## The maximum atomic spin moment, distance to the site's neighbours, change in volume per atom and maximum gap near the Fermi level of point defects in crystals that contain oxygen

Here are 12 point defects in crystals that contain oxygen with their maximum atomic spin moment, distance to the site's neighbours, change in volume per atom and maximum gap near the Fermi level. None of these numbers were measured. They come from PBEsol calculations run in VASP.

<table>
<tr><th>crystal</th><th>crystal structure</th><th>defect</th><th>max. spin moment of an atom (μB)</th><th>mean distance to neighbours (Å)</th><th>change in volume (%)</th><th>max. gap near the Fermi level (eV)</th></tr>
<tr><td>SrSnO3</td><td>R-3</td><td>Al-doped, cell of 30 atoms</td><td>0.143</td><td>1.9695</td><td>-2.33</td><td>2.77</td></tr>
<tr><td>Zr2N2O</td><td>Immm</td><td>10% V, +3% biaxial strain in the (100) plane</td><td>0.852</td><td>1.9894</td><td>-2.03</td><td>1.08</td></tr>
<tr><td>SnSiO4</td><td>P-42_1m</td><td>Nb-doped, cell of 24 atoms</td><td>0.738</td><td>2.0278</td><td>-0.42</td><td>1.83</td></tr>
<tr><td>HfTiO4</td><td>P2_1/m</td><td>6.25% F</td><td>0.481</td><td>2.0195</td><td>0.46</td><td>3.28</td></tr>
<tr><td>ScGa2InO6</td><td>P-3m1</td><td>Zn-doped, cell of 30 atoms</td><td>0.195</td><td>1.9810</td><td>0.47</td><td>1.97</td></tr>
<tr><td>Mg2ZnO3</td><td>Immm</td><td>N-doped, cell of 30 atoms</td><td>0.318</td><td>2.1129</td><td>0.49</td><td>2.37</td></tr>
<tr><td>Mg4TiSiO8</td><td>P3m1</td><td>6.25% F</td><td>0.615</td><td>2.0065</td><td>0.88</td><td>4.32</td></tr>
<tr><td>Ba3Hf2SnO9</td><td>P4/mmm</td><td>11.1% N</td><td>0.515</td><td>2.1151</td><td>1.27</td><td>2.12</td></tr>
<tr><td>BaTiO3</td><td>Pmm2</td><td>5.56% C, +1.5% biaxial strain in the (100) plane</td><td>0.686</td><td>2.0912</td><td>1.45</td><td>0.87</td></tr>
<tr><td>ZrHf2TiO8</td><td>P-42m</td><td>Y-doped, cell of 24 atoms</td><td>0.082</td><td>2.3247</td><td>3.28</td><td>3.41</td></tr>
<tr><td>LiTaO3</td><td>Cmcm</td><td>Br-doped, cell of 30 atoms</td><td>0.302</td><td>2.7138</td><td>4.33</td><td>2.39</td></tr>
<tr><td>LuAlO3</td><td>R3c</td><td>25% Cd</td><td>0.098</td><td>2.2197</td><td>11.58</td><td>3.80</td></tr>
</table>

LuAlO3 with 25% Cd has the largest change in volume per atom in the table, at 11.58 %. Al-doped SrSnO3 has the smallest, at -2.33 %. In most cases, the crystal with the larger distance to the site's neighbours also has the larger change in volume per atom. Nb-doped SnSiO4 and Zn-doped ScGa2InO6 go against the trend. The distance to the site's neighbours is 2.0278 Å for Nb-doped SnSiO4 and 1.9810 Å for Zn-doped ScGa2InO6. But the change in volume per atom is -0.42 % for Nb-doped SnSiO4 and 0.47 % for Zn-doped ScGa2InO6, so it is smaller for Nb-doped SnSiO4.